# Maximum zone-centre phonon frequency without LO shift, mean nearest-neighbour distance, density of states near the Fermi level and minimum optical phonon frequency of crystals of space group P6_3/mmc

The table below lists the maximum zone-centre phonon frequency without LO shift, mean nearest-neighbour distance, density of states near the Fermi level and minimum optical phonon frequency of 6 crystals of space group P6_3/mmc, calculated with AM05 in SIESTA.

```json
[
  {"crystal": "CaCuSb", "max. phonon at Γ, no LO shift (cm⁻¹)": 233.08, "mean nearest-neighbour distance (Å)": 2.7942, "DOS within 0.2 eV of the Fermi level (states/eV per atom)": 0.097, "min. optical phonon at Γ (cm⁻¹)": 24.56},
  {"crystal": "CaCuP", "max. phonon at Γ, no LO shift (cm⁻¹)": 315.91, "mean nearest-neighbour distance (Å)": 2.5505, "DOS within 0.2 eV of the Fermi level (states/eV per atom)": 0.139, "min. optical phonon at Γ (cm⁻¹)": 105.97},
  {"crystal": "Mg2PtSn", "max. phonon at Γ, no LO shift (cm⁻¹)": 314.26, "mean nearest-neighbour distance (Å)": 2.7133, "DOS within 0.2 eV of the Fermi level (states/eV per atom)": 0.205, "min. optical phonon at Γ (cm⁻¹)": 54.42},
  {"crystal": "Cu", "max. phonon at Γ, no LO shift (cm⁻¹)": 281.97, "mean nearest-neighbour distance (Å)": 2.5069, "DOS within 0.2 eV of the Fermi level (states/eV per atom)": 0.304, "min. optical phonon at Γ (cm⁻¹)": 88.35},
  {"crystal": "TiMoN2", "max. phonon at Γ, no LO shift (cm⁻¹)": 632.04, "mean nearest-neighbour distance (Å)": 2.1344, "DOS within 0.2 eV of the Fermi level (states/eV per atom)": 0.578, "min. optical phonon at Γ (cm⁻¹)": 132.48},
  {"crystal": "Rh", "max. phonon at Γ, no LO shift (cm⁻¹)": 255.46, "mean nearest-neighbour distance (Å)": 2.6739, "DOS within 0.2 eV of the Fermi level (states/eV per atom)": 1.457, "min. optical phonon at Γ (cm⁻¹)": 105.01}
]
```

The minimum optical phonon frequency tends to be higher where the maximum zone-centre phonon frequency without LO shift is higher, although the trend is not strict. Not all crystals follow this pattern. The maximum zone-centre phonon frequency without LO shift is higher for Mg2PtSn (314.26 cm⁻¹) than for Rh (255.46 cm⁻¹), whereas the minimum optical phonon frequency of Mg2PtSn (54.42 cm⁻¹) is lower than that of Rh (105.01 cm⁻¹). Those 3 crystals that contain copper show a mean maximum zone-centre phonon frequency without LO shift of 276.99 cm⁻¹, whereas the others show 400.59 cm⁻¹.